For 14 crystals of three elements, the volume per atom and density were calculated with MEAM in LAMMPS 22 Jul 2025. The results are given in the following table. It should be kept in mind that the mean atomic mass follows from the composition and was not calculated.

| crystal | structure | volume per atom (Å³) | density (g/cm³) | mean atomic mass (u) |
|---|---|---|---|---|
| TiAl3Ni2 | P-3m1 | 14.21 | 4.80 | 41.03 |
| Al4CoNi3 | Im-3m | 11.89 | 5.99 | 42.87 |
| Al3CoNi2 | Cmmm | 11.92 | 5.97 | 42.88 |
| Al2CoNi | P4/mmm | 11.84 | 6.02 | 42.90 |
| TiAlNi | Amm2 | 14.07 | 5.25 | 44.51 |
| AlCo2Ni | I4/mmm | 11.54 | 7.32 | 50.89 |
| Mn2FeCo | P4mm | 11.81 | 7.90 | 56.16 |
| MnFe2Co | Pmmm | 11.60 | 8.07 | 56.39 |
| MnFe2Co | P2/m | 11.63 | 8.05 | 56.39 |
| MnFe3Ni4 | I4/mmm | 11.55 | 8.22 | 57.16 |
| Mn2Fe3Ni7 | Fmmm | 11.47 | 8.30 | 57.36 |
| Fe4Co3Ni | P4/mmm | 11.63 | 8.19 | 57.36 |
| Fe2Co2Ni | I4mm | 11.36 | 8.43 | 57.65 |
| Mn2Co3Ni3 | P-4m2 | 11.26 | 8.53 | 57.84 |

The data indicate that mean atomic mass and density tend to increase together. A higher mean atomic mass is mostly accompanied by a higher density. One exception is TiAlNi, compared with Al4CoNi3. Although the mean atomic mass of TiAlNi is higher (44.51 u against 42.87 u), its density (5.25 g/cm³) is lower than that of Al4CoNi3 (5.99 g/cm³). The atoms of TiAlNi take up more room than those of Al4CoNi3, at 14.07 Å³ per atom compared with 11.89 Å³. This is why TiAlNi is the less dense of the two even though its atoms are heavier. The density ranges from 4.80 g/cm³ for TiAl3Ni2 to 8.53 g/cm³ for Mn2Co3Ni3. For the 6 crystals in the table that contain aluminium, the mean density amounts to 5.89 g/cm³. The remaining crystals average 8.21 g/cm³.